We calculated the work function and density of states near the Fermi level of 15 films that contain germanium with LDA in VASP 6.6.1 and list the results below. Before these calculations, the geometries were relaxed with PBE.

```
crystal         crystal structure                    film  work function (eV)  DOS within 0.2 eV of the Fermi level (states/eV per atom)
LiMgAgGe(110)                   –  9 Å, Mg at the surface                 3.9                                                       0.22
CaBe2Ge2(100)              P4/nmm                   8.1 Å                 4.3                                                       0.26
SiGe2Pb(11-20)                R3m                  12.7 Å                 4.7                                                       0.31
Pt2SiGe(010)               P2_1/m                   7.3 Å                 5.0                                                       0.41
NiPtGe2(010)               Pmc2_1                  18.2 Å                 5.0                                                       0.45
TiSiGe(010)                  Imm2                   8.7 Å                 4.5                                                       0.45
Ni2SiGe(010)               Pmn2_1                  16.0 Å                 4.9                                                       0.46
Ge3Sn4(001)                  C2/m                  18.5 Å                 4.4                                                       0.49
W3Si5Ge(010)                 Fmm2                  13.8 Å                 4.6                                                       0.50
WSiGe(100)                      –  8 Å, Ge at the surface                 5.1                                                       0.56
ScGe(010)                    Cmcm                  15.2 Å                 3.1                                                       0.57
MoSiGe(110)                  I4mm                   9.3 Å                 4.5                                                       0.60
TiGe2(001)                   Fddd                  11.0 Å                 4.4                                                       0.78
MnGe(001)                   P2_13                   9.5 Å                 4.6                                                       0.82
MnNiGe(11-20)            P6_3/mmc                   8.2 Å                 5.0                                                       0.84
```

Knowing the density of states near the Fermi level of a crystal in this set says little about its work function. WSiGe(100) and ScGe(010) have nearly the same density of states near the Fermi level, 0.56 states/eV per atom and 0.57 states/eV per atom, but clearly different values of work function, 5.1 eV and 3.1 eV.